Calculated values of density of states near the Fermi level and maximum shift of a host atom for point defects in crystals that contain nitrogen

Calculations with PBE in Quantum ESPRESSO 7.5 supply the density of states near the Fermi level and maximum shift of a host atom of 17 point defects in crystals that contain nitrogen, and the table collects the results.

| crystal | crystal structure | defect | DOS within 0.4 eV of the Fermi level (states/eV per atom) | max. shift of a host atom (Å) |
|---|---|---|---|---|
| V3CN2 | P-3m1 | C vacancy, cell of 23 atoms | 0.750 | 0.11 |
| Ni3N | P6_322 | N interstitial, cell of 25 atoms | 0.619 | 0.27 |
| Nb2N | P-31m | N vacancy (site 2 of 2), cell of 26 atoms | 0.517 | 0.04 |
| Ti3NbN4 | P4/mmm | N vacancy (next to 1 Nb and 5 Ti), cell of 31 atoms | 0.456 | 0.07 |
| Ta2Mo2CN3 | P3m1 | Ta vacancy (next to 6 N), cell of 31 atoms | 0.429 | 0.18 |
| ZrTiN2 | Pmmn | N vacancy (next to 2 Ti and 4 Zr), cell of 31 atoms | 0.409 | 0.10 |
| HfTi2N3 | Immm | Hf-on-Ti antisite, cell of 30 atoms | 0.408 | 0.05 |
| Nb2VCN2 | I4/mmm | V vacancy, cell of 29 atoms | 0.397 | 0.12 |
| Hf3TiN4 | Pm-3m | N vacancy (next to 4 Hf and 2 Ti), cell of 31 atoms | 0.392 | 0.03 |
| HfNbN2 | P-6m2 | N vacancy, cell of 35 atoms | 0.377 | 0.07 |
| Ti4CN3 | R-3m | Ti vacancy (next to 3 C and 3 N), cell of 31 atoms | 0.327 | 0.09 |
| Zr2HfN3 | I4/mmm | Hf-on-Zr antisite, cell of 30 atoms | 0.326 | 0.04 |
| Ti2CN | P4/mmm | N-on-C antisite, cell of 32 atoms | 0.323 | 0.03 |
| Zr2TiN3 | I4/mmm | Zr vacancy, cell of 29 atoms | 0.309 | 0.17 |
| TaNb2N3 | P-6m2 | Nb vacancy, cell of 23 atoms | 0.306 | 0.12 |
| HfN | rock salt | N interstitial, cell of 33 atoms | 0.289 | 0.33 |
| NbN | NiAs type | Nb vacancy, cell of 35 atoms | 0.273 | 0.11 |

Knowing the density of states near the Fermi level of a crystal in this table tells us little about its maximum shift of a host atom, since the two are not related in any evident way.